Crystals of space group P6/mmm: basal-plane product of resistivity and mean free path and density

The table below lists the basal-plane product of resistivity and mean free path and density of 14 crystals of space group P6/mmm, calculated with PBEsol in the unnamed plane-wave code.

| crystal | basal-plane product of resistivity and mean free path (×10⁻¹⁶ Ω m²) | density (g/cm³) |
|---|---|---|
| TaB2 | 5.777 | 12.418 |
| NbB2 | 6.160 | 6.967 |
| W | 7.202 | 18.989 |
| VB2 | 7.566 | 5.242 |
| SrSi2 | 8.356 | 3.611 |
| LiCu2 | 9.027 | 6.098 |
| ScB2 | 9.091 | 3.750 |
| Ni3Sn2Sb | 11.469 | 8.783 |
| LaAg3B2 | 12.432 | 8.643 |
| Li5Y | 13.985 | 1.593 |
| SrGa2 | 16.344 | 5.026 |
| Ni3AuSn2 | 20.671 | 10.324 |
| Ni3CuSn2 | 25.632 | 8.426 |
| InNi3Sn2 | 26.426 | 8.713 |

Of all the crystals here, InNi3Sn2 has the largest basal-plane product of resistivity and mean free path (26.426 ×10⁻¹⁶ Ω m²), while TaB2 has the smallest (5.777 ×10⁻¹⁶ Ω m²). I don't see a clear connection between the basal-plane product of resistivity and mean free path and the density in these results.